**Copper interstitials compared by maximum shift of a host atom, maximum gap near the Fermi level and defect formation energy**

The following table collects calculated maximum shift of a host atom, maximum gap near the Fermi level and defect formation energy for 10 copper interstitials. We obtain them with PBEsol in VASP.

```
crystal	crystal structure	defect	max. shift of a host atom (Å)	max. gap near the Fermi level (eV)	defect formation energy (eV)
Ga2AsP	R3m	Cu interstitial, cell of 29 atoms	0.073	0.79	1.96
ZnSiO3	C2/m	Cu interstitial, cell of 31 atoms	0.374	1.56	3.55
SiPb6O8	P6_3mc	Cu interstitial, cell of 31 atoms	0.535	0.91	1.55
InTlS2	R-3m	Cu interstitial, cell of 29 atoms	0.708	0.30	1.11
AlGaIn2O6	P-6m2	Cu interstitial, cell of 31 atoms	1.157	0.97	3.85
MgZnO2	P3m1	Cu interstitial, cell of 37 atoms	1.109	1.55	3.95
Mg3ZnO4	Pmm2	Cu interstitial, +0.75% biaxial strain in the (010) plane, cell of 33 atoms	0.281	1.20	4.25
BiAsO4	I4_1/a	Cu interstitial, cell of 25 atoms	0.452	0.54	3.46
ScInO3	R32	Cu interstitial, cell of 41 atoms	0.280	1.26	3.88
Zr3HfO8	P-42m	Cu interstitial, cell of 25 atoms	0.182	2.76	5.36
```

As a rule, the defect formation energy is higher where the maximum gap near the Fermi level is larger. The tendency does not hold for the Cu interstitial in ZnSiO3 and the Cu interstitial in Mg3ZnO4. Although the Cu interstitial in ZnSiO3 has a larger maximum gap near the Fermi level (1.56 eV against 1.20 eV), its defect formation energy is lower than that of the Cu interstitial in Mg3ZnO4 (3.55 eV against 4.25 eV). Another exception comes from the Cu interstitial in SiPb6O8 and the Cu interstitial in BiAsO4. The maximum gap near the Fermi level of the Cu interstitial in SiPb6O8 is larger (0.91 eV versus 0.54 eV), yet the Cu interstitial in SiPb6O8 has a lower defect formation energy than the Cu interstitial in BiAsO4, with 1.55 eV compared with 3.46 eV. The lowest defect formation energy belongs to the Cu interstitial in InTlS2 (1.11 eV), the highest defect formation energy to the Cu interstitial in Zr3HfO8 (5.36 eV). The calculations treat the defects as neutral and take the pure elements as the source and sink of exchanged atoms.